All 10 point defects in crystals that contain tellurium in the table were run through GPAW 26.7.0 with PBE+D3(BJ) to obtain their density of states near the Fermi level and defect formation energy.

\begin{tabular}{lrrrr}
\hline
crystal & crystal structure & defect & DOS within 0.4 eV of the Fermi level (states/eV per atom) & defect formation energy (eV) \\
\hline
BiSb3Te6 & Cm & Bi-on-Sb antisite (site 3 of 3), cell of 30 atoms & 0.18 & -0.230 \\
ScSbTeSe2 & R3m & Te-on-Se antisite (next to 6 Sb), cell of 30 atoms & 0.20 & 0.566 \\
ZrTe2 & CdI2 type & H interstitial, cell of 28 atoms & 0.35 & 0.358 \\
Pt4Te4Se3S & P3m1 & Se-on-Pt antisite (site 1 of 4), cell of 36 atoms & 0.36 & 1.438 \\
CuTe & Pmmn & O interstitial, cell of 33 atoms & 0.37 & -0.024 \\
HfTe2 & CdI2 type & Hf vacancy, cell of 26 atoms & 0.39 & 4.175 \\
NiTe2 & CdI2 type & Ni vacancy, cell of 26 atoms & 0.55 & 0.500 \\
V2Te3Se & P3m1 & Se-on-Te antisite (site 2 of 3), cell of 24 atoms & 0.55 & -0.618 \\
IrTe2 & CdI2 type & Ir vacancy, cell of 26 atoms & 0.59 & 1.798 \\
VTeSe & P-6m2 & H interstitial, cell of 25 atoms & 0.60 & -0.590 \\
\hline
\end{tabular}

No clear relation between density of states near the Fermi level and defect formation energy shows up in this table. Although the Ir vacancy in IrTe2 and the H interstitial in VTeSe hardly differ in density of states near the Fermi level (0.59 states/eV per atom versus 0.60 states/eV per atom), their defect formation energy values, 1.798 eV and -0.590 eV, are clearly different. Neutral defects throughout, and the energies assume atoms are exchanged with the pure elements.